Calculated electron affinity and minimum direct gap of films that contain barium

We computed the electron affinity and minimum direct gap of 6 films that contain barium at the PBEsol level in GPAW 26.7.0, and the table gathers the values.

| crystal | crystal structure | film | electron affinity (eV) | minimum direct gap (eV) |
|---|---|---|---|---|
| BaO2(001) | I4/mmm | 6.8 Å | 2.12 | 2.3 |
| Ba2PtH6(110) | Cmce | 8.2 Å | 1.79 | 2.1 |
| BaCd2Sb2(10-11) | P-3m1 | 3.7 Å | 3.31 | 1.0 |
| BaSrCl4(101) | P4/mmm | 4.1 Å | 2.02 | 5.0 |
| BaSrTiO4(100) | I4mm | 5.9 Å | 1.84 | 2.0 |
| BaCl2(10-10) | P-62m | 6.9 Å | 2.32 | 5.2 |

BaCd2Sb2(10-11) has the largest electron affinity in the table, at 3.31 eV, and Ba2PtH6(110) has the smallest electron affinity, at 1.79 eV. The electron affinity and the minimum direct gap vary largely independently of each other across the table.